Here we look at 17 crystals of space group P3m1. For each one, the minimum direct gap and effective hole mass were computed with rev-vdW-DF2, using VASP, and the results are collected in the table.

| crystal | minimum direct gap (eV) | hole mass (mₑ) |
|---|---|---|
| Ga7InSe7S | 0.631 | 0.2 |
| AlGa4InN6 | 0.863 | 0.6 |
| Ga3InSe4 | 0.408 | 0.1 |
| Ge2BiSbTe5 | 0.422 | 0.1 |
| W2Mo2Se7S | 0.766 | 1.2 |
| SnPb2I6 | 1.919 | 1.0 |
| Ge3Te2Se | 0.638 | 0.2 |
| ScGeBi3S7 | 0.893 | 0.7 |
| Ga2InBN4 | 0.940 | 0.6 |
| Ba3SnI8 | 1.876 | 2.1 |
| Zn2PbTe3 | 1.242 | 0.4 |
| ScGeSb3Te7 | 0.450 | 0.1 |
| ZrSn2SeS5 | 1.066 | 0.6 |
| W3MoSe7S | 1.175 | 1.0 |
| PbSnS2 | 0.870 | 0.2 |
| GeBi3SbS7 | 0.523 | 0.4 |
| ScGeBi3Se7 | 0.581 | 0.3 |

In this table, minimum direct gap and effective hole mass tend to move in the same direction, with a larger minimum direct gap in most cases pairing with a larger effective hole mass. The trend breaks for Zn2PbTe3 and W2Mo2Se7S: Zn2PbTe3 has a larger minimum direct gap (1.242 eV, against 0.766 eV for W2Mo2Se7S), but the effective hole mass of Zn2PbTe3 is smaller, at 0.4 mₑ against 1.2 mₑ. The largest minimum direct gap belongs to SnPb2I6 (1.919 eV), the smallest to Ga3InSe4 (0.408 eV). A mean minimum direct gap of 1.433 eV for the 4 crystals that contain tin stands against 0.733 eV for all the others.